Density and lattice parameter a for a set of crystals of space group I4/m

Values of density and lattice parameter a for 9 crystals of space group I4/m are given below. They were calculated with the chgnet package at the CHGNet 0.3.0+D3(BJ) level. Unlike the other columns, the mean atomic mass follows directly from the formula.

| crystal | density (g/cm³) | a (Å) | mean atomic mass (u) |
|---|---|---|---|
| BiF5 | 5.328 | 6.6010 | 50.7 |
| Ca2ScVO6 | 3.905 | 5.4118 | 27.2 |
| Ba2CaWS6 | 4.713 | 6.8864 | 69.1 |
| AsF5 | 3.369 | 6.5852 | 28.3 |
| Ca2ScSbO6 | 4.589 | 5.5496 | 34.3 |
| Ca2ScAsO6 | 4.295 | 5.3974 | 29.6 |
| Ca2ScNbO6 | 4.176 | 5.5542 | 31.4 |
| Ca2ScPO6 | 3.953 | 5.2614 | 25.2 |
| NbF5 | 3.599 | 6.4827 | 31.3 |

Where the lattice parameter a is larger, the mean atomic mass is mostly higher too. The tendency does not hold for AsF5 and Ca2ScSbO6. Here AsF5 has the larger lattice parameter a, 6.5852 Å against 5.5496 Å, but a lower mean atomic mass, 28.3 u against 34.3 u. Down the group, with only one element changed, the lattice parameter a rises steadily: Ca2ScPO6 5.2614 Å, Ca2ScAsO6 5.3974 Å, Ca2ScSbO6 5.5496 Å.